Crystals of space group R-3m and their elastic constant C12, formation energy, shear modulus and elastic constant C13

Let's start with the table. It has 17 crystals of space group R-3m, and the elastic constant C12, formation energy, shear modulus and elastic constant C13 for each come from calculations with PET-OMAD-S in UPET 0.3.1.

| crystal | C12 (GPa) | formation energy (eV/atom) | shear modulus (GPa) | C13 (GPa) |
|---|---|---|---|---|
| Rb4HgP2 | 10 | -0.3494 | 6.7 | 7.9 |
| Ca4Ag2PbBi | 27 | -0.5613 | 21.2 | 23.1 |
| Sr2InTlCd4 | 30 | -0.2584 | 9.1 | 25.8 |
| Mg12BiAs6P | 28 | -0.3875 | 29.7 | 29.7 |
| SnPbSe2 | 24 | -0.4849 | 22.2 | 39.7 |
| InSbS2 | 32 | -0.2958 | 17.3 | 45.4 |
| CdSn3Se4 | 40 | -0.4498 | 20.0 | 47.4 |
| AlIn4Sb4As | 33 | -0.0018 | 18.8 | 49.4 |
| AgBiS2 | 55 | -0.2709 | 19.9 | 52.8 |
| ScAl2GaN4 | 127 | -1.2111 | 161.8 | 84.0 |
| Nb3Al3N8 | 220 | -1.0665 | 76.4 | 91.5 |
| YSc2In2N5 | 107 | -1.1192 | 110.6 | 92.9 |
| Y6ScAlN8 | 113 | -1.7532 | 108.9 | 96.0 |
| Hf3Sn3N8 | 134 | -0.8403 | 85.1 | 111.8 |
| CuAg3Ru4 | 216 | 0.5235 | 66.5 | 118.4 |
| Zr2Hf3N5 | 141 | -1.9621 | 147.6 | 187.8 |
| ZrHfN2 | 139 | -1.9679 | 142.7 | 190.2 |

There's a tendency here in the other direction. Where the formation energy is higher, the shear modulus is usually lower. Not every crystal fits, though. CuAg3Ru4 has a formation energy of 0.5235 eV/atom against -0.3494 eV/atom for Rb4HgP2, but its shear modulus, at 66.5 GPa, is higher than the 6.7 GPa of Rb4HgP2. The formation energy spans from -1.9679 eV/atom for ZrHfN2 up to 0.5235 eV/atom for CuAg3Ru4. The 7 crystals that contain nitrogen have a mean formation energy of -1.4172 eV/atom, and the rest have one of -0.2536 eV/atom. Calculations of this kind do not show whether all of these crystals can be made, and some of them exist only on paper.